Listed in the table are the minimum direct gap and effective electron mass of 7 crystals that contain gold, computed with WC using the FLEUR code. Before these calculations, the structures had been relaxed with another method, PBEsol. Do not mistake the mean atomic mass for a computed property, because it comes straight from the formula of each crystal.

\begin{tabular}{lrrr}
\hline
crystal & mean atomic mass (u) & minimum direct gap (eV) & electron mass (mₑ) \\
\hline
AlAuO3 (C2/c) & 54.4 & 1.7 & 0.982 \\
GaAuO3 (C2/c) & 62.9 & 1.7 & 0.904 \\
CsAu (CsCl type) & 164.9 & 1.4 & 0.218 \\
LiAuS2 (Pnnm) & 67.0 & 1.3 & 0.798 \\
NbAu3Te3Se (R3m) & 143.2 & 1.2 & 0.508 \\
NbAu3Se4 (P-43m) & 125.0 & 0.9 & 0.185 \\
HfAlAu (half-Heusler) & 134.1 & 0.7 & 0.312 \\
\hline
\end{tabular}

If you sort the table by mean atomic mass, you will find that a higher mean atomic mass generally means a smaller effective electron mass. NbAu3Te3Se and NbAu3Se4 are an example that does not fit. Although the mean atomic mass of NbAu3Te3Se is higher (143.2 u, versus 125.0 u for NbAu3Se4), its effective electron mass is larger (0.508 mₑ, versus 0.185 mₑ). At one end of the range is AlAuO3, whose effective electron mass is largest in the table at 0.982 mₑ, and at the other end is NbAu3Se4, whose effective electron mass is smallest, at 0.185 mₑ.